# Outward shift of the neighbours, defect formation energy and maximum shift of a host atom of point defects in crystals that contain carbon

The following table contains calculated outward shift of the neighbours, defect formation energy and maximum shift of a host atom for 14 point defects in crystals that contain carbon. All calculations used PET-MAD-S 1.6 and were run in UPET.

| crystal | crystal structure | defect | mean outward shift of neighbours (Å) | defect formation energy (eV) | max. shift of a host atom (Å) |
|---|---|---|---|---|---|
| MgZrCu2C2 | P4/mmm | Mg-on-Zr antisite, cell of 24 atoms | 0.033 | 2.576 | 0.03 |
| TiNb2AlC2 | P3m1 | Al vacancy (next to 6 Al, 3 Nb and 3 Ti), cell of 47 atoms | −0.005 | 3.066 | 0.05 |
| ZrHf3C4 | R-3m | C vacancy (next to 3 Hf and 3 Zr), cell of 31 atoms | 0.083 | 1.364 | 0.09 |
| TiNbAlC | P-3m1 | Ti vacancy, cell of 31 atoms | 0.082 | 5.120 | 0.09 |
| Nb2InC | P6_3/mmc | C-on-In antisite, cell of 32 atoms | −0.018 | 3.447 | 0.10 |
| Nb2WCN2 | P3m1 | Nb vacancy (next to 6 N), cell of 23 atoms | 0.088 | 2.655 | 0.11 |
| Zr5C3N2 | R-3m | Zr vacancy (site 2 of 3), cell of 39 atoms | 0.102 | 6.124 | 0.12 |
| HfTaC2 | P4/mmm | C vacancy (next to 4 Hf and 2 Ta), cell of 31 atoms | 0.075 | 1.256 | 0.14 |
| TaC | zinc blende | C vacancy, cell of 31 atoms | −0.150 | 2.088 | 0.15 |
| Si5C3 | P3m1 | C-on-Si antisite (site 5 of 5), cell of 32 atoms | −0.166 | 3.790 | 0.23 |
| Si5C | Imm2 | C-on-Si antisite (next to 2 C), cell of 30 atoms | −0.269 | 2.824 | 0.29 |
| Si2GeSnC2 | Cm | Ge vacancy, cell of 35 atoms | −0.210 | 1.106 | 0.40 |
| Si3Ge2C | P3m1 | Ge vacancy (site 2 of 2), cell of 23 atoms | −0.392 | 2.392 | 0.47 |
| Si6SnC | R3m | Sn vacancy, cell of 31 atoms | −0.288 | 1.777 | 0.51 |

- The values of maximum shift of a host atom span the interval between 0.03 Å, for the Mg-on-Zr antisite in MgZrCu2C2, and 0.51 Å, for the Sn vacancy in Si6SnC.
- As a rule, though not in every case, the maximum shift of a host atom is smaller for crystals whose outward shift of the neighbours is larger.
- A comparison of the Zr vacancy in Zr5C3N2 and the Mg-on-Zr antisite in MgZrCu2C2 runs against this tendency. The Zr vacancy in Zr5C3N2 has the larger outward shift of the neighbours of the two (0.102 Å against 0.033 Å), while its maximum shift of a host atom (0.12 Å) is larger than that of the Mg-on-Zr antisite in MgZrCu2C2 (0.03 Å).

Defect energies are reported for neutral defects, with atoms exchanged with the pure elements.